This record gives calculated density of states near the Fermi level and maximum atomic spin moment for 8 point defects in crystals that contain oxygen. The calculations were run in SIESTA with WC. All calculations used structures previously relaxed at the r2SCAN level.

| crystal | crystal structure | defect | DOS within 0.4 eV of the Fermi level (states/eV per atom) | max. spin moment of an atom (μB) |
|---|---|---|---|---|
| TiVO4 | P-42_1m | Bi-doped, cell of 24 atoms | 0.28 | 0.909 |
| TaNb2VO8 | Cmm2 | Nb vacancy (site 2 of 2), cell of 23 atoms | 0.28 | 1.073 |
| LiNiP2O7 | C2 | P vacancy, cell of 32 atoms | 0.29 | 1.574 |
| CaRuPb2O6 | R-3 | Ca-on-Pb antisite, cell of 30 atoms | 0.36 | 1.389 |
| VO2 | P4_2/mnm | S-doped, cell of 24 atoms | 0.41 | 1.303 |
| SrRuO3 | Imma | N-doped, cell of 30 atoms | 0.46 | 1.285 |
| Cr2NiO4 | spinel | Cr-on-Ni antisite, cell of 28 atoms | 0.54 | 3.123 |
| RuO2 | Pa-3 | Cr-doped, cell of 24 atoms | 0.57 | 2.293 |

A higher density of states near the Fermi level mostly went together with a larger maximum atomic spin moment. N-doped SrRuO3 and the P vacancy in LiNiP2O7 went against this trend. N-doped SrRuO3 had the higher density of states near the Fermi level of the two (0.46 states/eV per atom against 0.29 states/eV per atom), yet its maximum atomic spin moment was smaller: 1.285 μB against 1.574 μB.